## Crystals of space group C2 that contain germanium: band gap and mean nearest-neighbour distance

Calculated values (PBE, VASP 6.6.1) of the band gap and mean nearest-neighbour distance are tabulated for 6 crystals of space group C2 that contain germanium.

| crystal | band gap (eV) | mean nearest-neighbour distance (Å) |
|---|---|---|
| GaIn10Ge | 0.000 | 3.254 |
| Ti4Si7Ge | 0.000 | 2.545 |
| Ta2WSi4Ge2 | 0.000 | 2.577 |
| Ti2GeO6 | 3.701 | 1.784 |
| Hf2GeO6 | 4.343 | 1.840 |
| Zr2GeO6 | 4.484 | 1.849 |

With only one element changing down its group, the band gap still shows no consistent direction: Ti2GeO6 3.701 eV, Zr2GeO6 4.484 eV, Hf2GeO6 4.343 eV. A tendency is seen for the mean nearest-neighbour distance to be smaller in crystals whose band gap is larger. Against the tendency, the mean nearest-neighbour distance of Zr2GeO6 is larger than that of Ti2GeO6 (1.849 Å against 1.784 Å), although Zr2GeO6 has the larger band gap (4.484 eV against 3.701 eV). A mean band gap of 4.176 eV is found for the 3 crystals that contain oxygen, against 0.000 eV for the rest. With PBE, calculated band gaps usually come out smaller than measured values.